Crystals of three elements, calculated basal-plane Drude plasma energy, elastic constant C33, Young's modulus and transverse speed of sound

The table below lists the basal-plane Drude plasma energy, elastic constant C33, Young's modulus and transverse speed of sound of 12 crystals of three elements, all calculated with PBEsol in the unnamed code.

```
crystal,structure,basal-plane Drude plasma energy (eV),C33 (GPa),Young's modulus (GPa),transverse speed of sound (km/s)
TiTaB2,P4/mmm,6.3,519.9,341.2,3.90
NbWC,R3m,6.0,488.4,224.2,2.59
AlIr2W,P4/mmm,5.8,417.8,438.8,3.15
Zn2InN,R-3m,5.6,117.0,100.0,2.29
ZrTaAl2,P4/mmm,5.3,184.0,168.1,2.89
NbAlCo2,P4/mmm,5.3,317.7,259.4,3.56
LaAg3B2,P6/mmm,5.1,173.1,146.5,2.54
TaAl2Cu,P4/mmm,4.9,260.0,233.7,3.32
NbSiC2,R3m,3.8,386.1,207.8,3.97
Zr2PC,P-3m1,3.7,277.1,183.7,3.36
TiAlW2,P4/mmm,3.5,370.4,224.2,2.69
Ta3VC2,P3m1,2.6,490.9,354.8,3.25
```

The basal-plane Drude plasma energy is highest for TiTaB2 (6.3 eV) and lowest for Ta3VC2 (2.6 eV). As far as this table goes, knowing the transverse speed of sound of a crystal tells one little about its basal-plane Drude plasma energy. Of the crystals listed, 4 contain carbon. Their mean basal-plane Drude plasma energy is 4.0 eV, whilst the others come to 5.2 eV.